For 10 crystals that contain cadmium, the band gap and volume per atom were calculated at the PBE level using VASP. The results are collected in the following table.

| crystal | structure | band gap (eV) | volume per atom (Å³) |
|---|---|---|---|
| Zn3CdF8 | Pm-3m | 2.991 | 11.66 |
| Cd2WGeO6 | R3 | 1.454 | 13.36 |
| HfCd2SiN4 | Pc | 1.357 | 14.00 |
| Zn3CdSe4 | R3m | 0.728 | 25.12 |
| Sr2AlCdBi4 | I-4m2 | 0.000 | 31.61 |
| CdGe4Te3Se2 | I4mm | 0.000 | 26.76 |
| Cd3P2 | Ia-3 | 0.000 | 24.38 |
| CdW6PbSe6 | P-6 | 0.000 | 22.75 |
| Cd2CuAuPb2 | F222 | 0.000 | 23.25 |
| CaAl8CdCo2 | Cmmm | 0.000 | 18.11 |

As a rule, though not without exception, a crystal with a larger volume per atom has a smaller band gap. The trend does not hold for every pair. Zn3CdSe4 has the larger volume per atom (25.12 Å³ against 18.11 Å³), yet its band gap is larger than that of CaAl8CdCo2 (0.728 eV against 0.000 eV).